### Crystals that contain tellurium: band gaps

Calculations with PBE0, run in VASP 6.6.1, supply the band gaps of the 9 crystals that contain tellurium in the table. The structures we use had previously been relaxed with a different method, LDA. We derive the mean atomic mass from the formula rather than from the calculations.

| crystal | structure | mean atomic mass (u) | band gap (eV) |
|---|---|---|---|
| ZnTe | zinc blende | 96 | 3.1 |
| Mg3TeS2 | P3m1 | 44 | 2.9 |
| Na2Cd3Te4 | P-43m | 99 | 2.6 |
| BaCuTeF | P4/nmm | 87 | 2.5 |
| CdTe | zinc blende | 120 | 2.3 |
| Zn3TeS2 | P3m1 | 65 | 2.1 |
| Bi2Sb2Te5S | P1 | 133 | 1.1 |
| Bi4Sb4Te10SeS | P1 | 135 | 1.0 |
| HgTe | zinc blende | 164 | 0.0 |

HgTe has the smallest band gap of the set and ZnTe the largest, with 0.0 eV and 3.1 eV. The table shows a tendency for the mean atomic mass to decrease as the band gap increases.

Na2Cd3Te4 and Zn3TeS2 run against this trend: Na2Cd3Te4 has the larger band gap (2.6 eV against 2.1 eV), yet its mean atomic mass is higher, 99 u against 65 u. Replacing one element by the next in its group lowers the band gap each time: ZnTe 3.1 eV, CdTe 2.3 eV, HgTe 0.0 eV.